The following data cover 8 crystals that contain tellurium. Their mean nearest-neighbour distance and density were calculated with PET-OMat-S, using UPET. The column of mean atomic mass follows directly from each formula rather than from the calculations.

```
crystal             mean nearest-neighbour distance (Å)  density (g/cm³)  mean atomic mass (u)
Te2SeO9 (P-3m1)                                    1.86             4.91                 39.85
FeTeO4 (Cmmm)                                      1.98             5.70                 41.24
Li2Cr3TeO8 (R-3m)                                  2.04             4.43                 30.39
In2Cu2Te3S (C2)                                    2.49             5.61                 96.45
Zn2TeSe (Cm)                                       2.54             5.27                 84.33
GeSnSb2TeSe4 (Cm)                                  2.70             5.50                 97.59
Ge4PbTe3Se2 (I4mm)                                 2.78             6.04                103.85
Sn5Te4Se (C2/m)                                    3.13             6.18                118.29
```

- The highest density in the table belongs to Sn5Te4Se, at 6.18 g/cm³, and the lowest to Li2Cr3TeO8, at 4.43 g/cm³.
- Crystals with a higher mean atomic mass tend to have a higher density as well.
- One departure from the tendency involves GeSnSb2TeSe4 and FeTeO4. Although GeSnSb2TeSe4 has the higher mean atomic mass of the two, at 97.59 u against 41.24 u, its density of 5.50 g/cm³ is lower than the 5.70 g/cm³ of FeTeO4.
- Density equals the mean atomic mass divided by the volume per atom. For GeSnSb2TeSe4 the volume per atom is 29.457 Å³ and for FeTeO4 it is 12.022 Å³, and this outweighs the heavier atoms of GeSnSb2TeSe4, making it the less dense crystal.
- Of the crystals listed, 3 contain oxygen. Their mean density is 5.01 g/cm³, compared with 5.72 g/cm³ for the others.